**Worked example on point defects in crystals that contain germanium: maximum shift of a host atom, density of states near the Fermi level and defect formation energy**

Using the unnamed code with PBEsol, the maximum shift of a host atom, density of states near the Fermi level and defect formation energy were calculated for each of 15 point defects in crystals that contain germanium, and the table records the results.

```
crystal     crystal structure                                                             defect  max. shift of a host atom (Å)  DOS within 0.4 eV of the Fermi level (states/eV per atom)  defect formation energy (eV)
Ti5Ge3N              P6_3/mcm                                   O interstitial, cell of 37 atoms                            2.1                                                      0.525                         -1.42
SiGeSn2                  P3m1                        Sn vacancy (next to 4 Sn), cell of 31 atoms                            0.6                                                      0.263                          0.71
Zr5TaGe4                 P4/m                                  Ge interstitial, cell of 31 atoms                            0.5                                                      0.505                          0.23
Si5GeSnC                   Cm                                 Ge-on-C antisite, cell of 32 atoms                            0.4                                                      0.162                         -1.32
TiNbGe4                  F222                                   O interstitial, cell of 37 atoms                            0.4                                                      0.373                         -0.18
Sr2Ni2SiGe               Pmm2                                       Si vacancy, cell of 23 atoms                            0.3                                                      0.752                          2.18
Co9Ge4B2                I-42m                                  Co interstitial, cell of 31 atoms                            0.3                                                      0.950                          1.14
PdPt5Si5Ge               P4mm                         Pt vacancy (site 5 of 5), cell of 47 atoms                            0.2                                                      0.208                          2.24
W2Si3Ge                  Cmmm          Si vacancy (next to 2 Ge, 3 Si and 5 W), cell of 23 atoms                            0.2                                                      0.331                          2.50
NbWSi3Ge                   Pm               Nb vacancy (next to 2 Ge and 8 Si), cell of 23 atoms                            0.1                                                      0.329                          3.85
Si2GeC                  P-4m2                                  Li interstitial, cell of 33 atoms                            0.1                                                      0.185                          0.41
Ni8Si3Ge                   Pm                         Ni vacancy (site 2 of 8), cell of 23 atoms                            0.1                                                      0.427                          1.20
Ni4SiGe                Pmn2_1                                Ge-on-Si antisite, cell of 24 atoms                            0.1                                                      0.441                          0.76
Ti2Si3Ge                 C222  Ge-on-Si antisite (next to 3 Ge, 6 Si and 5 Ti), cell of 24 atoms                            0.0                                                      0.353                          0.26
Pd5GeSn                P4/mmm                                Pd-on-Sn antisite, cell of 28 atoms                            0.0                                                      0.402                          2.23
```

Comparing the columns for density of states near the Fermi level and maximum shift of a host atom revealed no clear tendency in either direction. The 10 crystals that contain silicon had a mean density of states near the Fermi level of 0.345 states/eV per atom, against 0.551 states/eV per atom for the rest. The defect energies were computed for neutral defects, with atoms exchanged with the pure elements.